Calculated densities of states near the Fermi level of crystals of space group C2/m

Listed below are the densities of states near the Fermi level of 15 crystals of space group C2/m, as calculated with r2SCAN in the unnamed plane-wave code. The calculations were carried out on structures that had already been relaxed with PBE. The column of mean atomic masses is given by the formula of each crystal rather than by the calculations.

```
crystal,DOS within 0.2 eV of the Fermi level (states/eV per atom),mean atomic mass (u)
Cd2Ni3Sn2,0.56,91.2
HfTi2,0.94,91.4
K2AuF4,0.48,50.2
BaSrPd4P4,0.39,77.5
CaLaAg4Ge4,0.29,90.1
BaSrPd4Bi4,0.50,148.7
CsYZn8,0.37,74.5
Hf4CdPd,0.45,155.5
VNi4Mo,0.74,63.6
BaSrPd4As4,0.44,95.0
Al3Ga2,0.38,44.1
Nb4V2C3,0.43,56.6
BaSrPd4Sb4,0.44,113.8
CsYAg8,0.34,108.5
Mg2PdPt,0.37,87.5
```

The density of states near the Fermi level is highest for HfTi2 (0.94 states/eV per atom) and lowest for CaLaAg4Ge4 (0.29 states/eV per atom). Within this set, the mean atomic mass cannot be inferred from the density of states near the Fermi level, as no clear trend connects the two. It should be kept in mind that such calculations do not establish whether each of these crystals can be synthesized. Some are known only as computed structures.